Using VASP at the SCAN level, we obtained the maximum zone-centre phonon frequency without LO shift and volume per atom of 6 crystals of two elements, as listed below. From the formula alone, the mean atomic mass is fixed, so it is not a computed result.

| crystal | max. phonon at Γ, no LO shift (cm⁻¹) | volume per atom (Å³) | mean atomic mass (u) |
|---|---|---|---|
| AgF (rock salt) | 192.82 | 14.695 | 63.4 |
| TiGa (P4/mmm) | 260.60 | 15.372 | 58.8 |
| TaAl (P4/mmm) | 288.68 | 16.302 | 104.0 |
| Ag2O (Pn-3m) | 560.51 | 17.691 | 77.2 |
| TaNb (P4/mmm) | 172.77 | 18.217 | 136.9 |
| HgTe (zinc blende) | 91.94 | 34.166 | 164.1 |

Of all entries, HgTe has the largest volume per atom (34.166 Å³) and AgF the smallest (14.695 Å³). With few exceptions, the volume per atom is larger where the mean atomic mass is higher. One departure from this trend involves AgF and TiGa: although the mean atomic mass of AgF is higher (63.4 u versus 58.8 u), its volume per atom, 14.695 Å³, is smaller than that of TiGa, 15.372 Å³.